Calculated gap between filled and empty levels, distance to the site's neighbours and change in volume per atom of point defects in crystals that contain oxygen

This table reports calculated gap between filled and empty levels, distance to the site's neighbours and change in volume per atom for 12 point defects in crystals that contain oxygen. All values come from r2SCAN calculations performed in the unnamed code.

```
crystal,crystal structure,defect,gap between filled and empty levels (eV),mean distance to neighbours (Å),change in volume (%)
Zn2SiO4,I-42d,"B-doped, cell of 42 atoms",0.000,1.52,-2.8
RbReO4,I4_1/a,"W-doped, cell of 48 atoms",0.211,1.78,0.1
SiO2,C2/c,"Yb-doped, cell of 24 atoms",0.243,2.07,12.3
GdBi2ClO4,P4/mmm,"25% Sn, −3% biaxial strain in the (001) plane",0.076,2.09,-1.1
Cu2O,Pn-3m,"Na-doped, cell of 24 atoms",0.873,2.12,2.5
SrSnO3,Pnma,12.5% In,0.000,2.14,1.1
BiFeO3,R3c,"Be-doped, cell of 40 atoms",0.000,2.18,-1.2
SnO2,Pbcn,"As-doped, cell of 24 atoms",0.000,2.29,8.9
Y2O3,Ia-3,"Ce-doped, cell of 40 atoms",0.866,2.38,1.0
Na2BiSbO4,C2,"Cl-doped, cell of 32 atoms",0.000,2.70,5.7
SrCaO4,C2,"Ba-doped, cell of 54 atoms",3.626,2.71,1.1
BaTiO3,R3m,"Sr-doped, cell of 35 atoms",2.793,2.81,-1.2
```

With a change in volume per atom of 12.3 %, Yb-doped SiO2 stands at the top of the set. B-doped Zn2SiO4 stands at the bottom, with -2.8 %. For the crystals listed, distance to the site's neighbours and change in volume per atom appear to be unrelated, at least in any clear way. A comparison of Yb-doped SiO2 and GdBi2ClO4 with 25% Sn shows that a nearly equal distance to the site's neighbours (2.07 Å, 2.09 Å) can go with a clearly different change in volume per atom (12.3 %, -1.1 %).